Using MACE and MACE-MPA-0, I worked out the Poisson's ratio, elastic constant C13, mean nearest-neighbour distance and Debye temperature of 17 crystals that contain aluminium. The results are gathered in the table.

```
crystal              Poisson's ratio  C13 (GPa)  mean nearest-neighbour distance (Å)  elastic Debye temperature (K)
Al3In2Sb2As3 (R3m)             0.315       33.3                               2.5688                          242.1
Al2NiAg (R-3m)                 0.340       61.7                               2.5645                          328.4
Al2AsP (R-3m)                  0.300       68.0                               2.5585                          431.1
Al4AsP3 (I-42m)                0.302       77.0                               2.3891                          481.1
Hf5Al2C3 (R-3m)                0.229       90.9                               2.4083                          424.6
Y3AlO6 (R3)                    0.303       92.5                               2.0543                          524.1
Sr2NbAlO6 (P4/mmm)             0.245       95.1                               2.1076                          616.1
MgAlInO4 (R3m)                 0.311      104.1                               1.9602                          553.0
AlGa2InO6 (P-3m1)              0.322      106.2                               1.9814                          529.6
Sc2AlGaN4 (I-4)                0.342      121.7                               1.9763                          502.8
Ti4Al3C6 (P6_3/mmc)            0.245      122.3                               2.0705                          873.4
NbAl2Ru3 (P4/mmm)              0.270      126.6                               2.6491                          501.9
Cr2AlB (P6_3/mmc)              0.253      131.2                               2.1748                          685.0
YAlIn2N4 (I4/mmm)              0.272      133.1                               2.1702                          536.0
TaAl2Ir (I-4m2)                0.373      183.2                               2.7635                          303.3
AlW4C3 (P6_3/mmc)              0.329      213.5                               2.2118                          401.6
AlRe3 (R-3m)                   0.396      217.1                               2.6519                          285.8
```

If I sort the table by elastic constant C13, AlRe3 comes out on top at 217.1 GPa and Al3In2Sb2As3 at the bottom at 33.3 GPa. In this table I find no clear connection between the Poisson's ratio and the elastic constant C13. Averaging the elastic constant C13 gives 59.4 GPa for the 3 crystals that contain arsenic and 128.5 GPa for all the others.